### Computed formation energy and density of states near the Fermi level of crystals that contain nickel

The values of formation energy and density of states near the Fermi level below were calculated, not measured. They cover 13 crystals that contain nickel and were obtained with PBEsol in Quantum ESPRESSO 7.5. The mean atomic mass column is derived from the formula alone.

| crystal | formation energy (eV/atom) | DOS within 0.2 eV of the Fermi level (states/eV per atom) | mean atomic mass (u) |
|---|---|---|---|
| Fe2NiRu (P2/m) | 0.13 | 1.28 | 67.9 |
| CoNiCu3Pt (P4mm) | 0.08 | 1.04 | 83.9 |
| MnFeCoNi (P3m1) | 0.02 | 1.23 | 57.1 |
| NiCu3Ag2Sn2 (Pm) | 0.01 | 0.35 | 87.8 |
| CrNiB8 (C2/m) | −0.04 | 0.45 | 19.7 |
| Fe4Ni2PdPt (Pmm2) | −0.07 | 0.74 | 80.3 |
| TiNiRuW (F-43m) | −0.09 | 1.11 | 97.9 |
| Fe2CoNi4Pt (Pmmm) | −0.12 | 0.62 | 75.1 |
| CoNiGe4 (R-3m) | −0.22 | 0.33 | 68.0 |
| NiPtMo (Imm2) | −0.27 | 0.67 | 116.6 |
| Co3Ni3Si2Ge (Pm) | −0.37 | 0.87 | 53.5 |
| NiPdGe (P4/nmm) | −0.51 | 0.16 | 79.2 |
| NiIrSiGe (Pmc2_1) | −0.52 | 0.32 | 87.9 |

The density of states near the Fermi level ranges from 0.16 states/eV per atom for NiPdGe to 1.28 states/eV per atom for Fe2NiRu. Crystals with a higher formation energy mostly have a higher density of states near the Fermi level as well.

One exception involves NiCu3Ag2Sn2 and Co3Ni3Si2Ge. Of the two, NiCu3Ag2Sn2 has the higher formation energy, 0.01 eV/atom to −0.37 eV/atom. Its density of states near the Fermi level, at 0.35 states/eV per atom, is lower than the 0.87 states/eV per atom of Co3Ni3Si2Ge. The mean density of states near the Fermi level is 0.42 states/eV per atom among the 4 crystals that contain germanium. It is 0.83 states/eV per atom among the others.